The effective hole mass and band gap of 20 crystals that contain hafnium are given in the table below. None of these values is measured: each was calculated with PBEsol in CP2K 2026.2. The geometries come from an earlier relaxation with PBE.

```json
[
  {"crystal": "Li8HfO6", "structure": "R-3", "hole mass (mₑ)": 1.27, "band gap (eV)": 5.44},
  {"crystal": "HfSiO4", "structure": "C2", "hole mass (mₑ)": 1.50, "band gap (eV)": 4.92},
  {"crystal": "BaHfAl2O6", "structure": "R3", "hole mass (mₑ)": 1.23, "band gap (eV)": 4.19},
  {"crystal": "ZrHfTiGeO8", "structure": "I-4", "hole mass (mₑ)": 2.12, "band gap (eV)": 3.17},
  {"crystal": "Sr2HfSnO6", "structure": "P4/m", "hole mass (mₑ)": 1.14, "band gap (eV)": 3.15},
  {"crystal": "HfSi4GeN8", "structure": "Pm", "hole mass (mₑ)": 1.21, "band gap (eV)": 2.59},
  {"crystal": "HfZnO3", "structure": "Cm", "hole mass (mₑ)": 2.56, "band gap (eV)": 2.42},
  {"crystal": "HfPbO3", "structure": "I4/m", "hole mass (mₑ)": 1.22, "band gap (eV)": 2.31},
  {"crystal": "Hf2Sn3O10", "structure": "Cmmm", "hole mass (mₑ)": 1.80, "band gap (eV)": 1.99},
  {"crystal": "HfSi2GeO8", "structure": "Pm", "hole mass (mₑ)": 1.59, "band gap (eV)": 1.88},
  {"crystal": "ZrHfSn2Pb4O12", "structure": "Amm2", "hole mass (mₑ)": 0.62, "band gap (eV)": 1.88},
  {"crystal": "Sr2HfTiO6", "structure": "P4/mmm", "hole mass (mₑ)": 1.30, "band gap (eV)": 1.72},
  {"crystal": "HfGeO4", "structure": "I4_1md", "hole mass (mₑ)": 1.73, "band gap (eV)": 1.70},
  {"crystal": "Sr3HfTi2O9", "structure": "P4/mmm", "hole mass (mₑ)": 1.39, "band gap (eV)": 1.68},
  {"crystal": "Hf5SnN8", "structure": "R-3m", "hole mass (mₑ)": 0.63, "band gap (eV)": 1.43},
  {"crystal": "Hf2SiGeO8", "structure": "C2/m", "hole mass (mₑ)": 1.68, "band gap (eV)": 1.38},
  {"crystal": "BaHfMn2O6", "structure": "R3", "hole mass (mₑ)": 2.25, "band gap (eV)": 0.70},
  {"crystal": "Mg2HfTiO6", "structure": "P4/mmm", "hole mass (mₑ)": 1.61, "band gap (eV)": 0.47},
  {"crystal": "HfSnS4", "structure": "Pc", "hole mass (mₑ)": 0.55, "band gap (eV)": 0.32},
  {"crystal": "HfTiS4", "structure": "Pc", "hole mass (mₑ)": 0.51, "band gap (eV)": 0.31}
]
```

Of the crystals in the table, HfZnO3 has the largest effective hole mass (2.56 mₑ) and HfTiS4 has the smallest effective hole mass (0.51 mₑ). I could not find a clear connection between the effective hole mass and the band gap in these results. Averaged over the 16 crystals that contain oxygen, the effective hole mass is 1.56 mₑ, compared with 0.72 mₑ for the rest. The calculations say nothing about whether all these crystals can be made, and a number of them exist only on paper.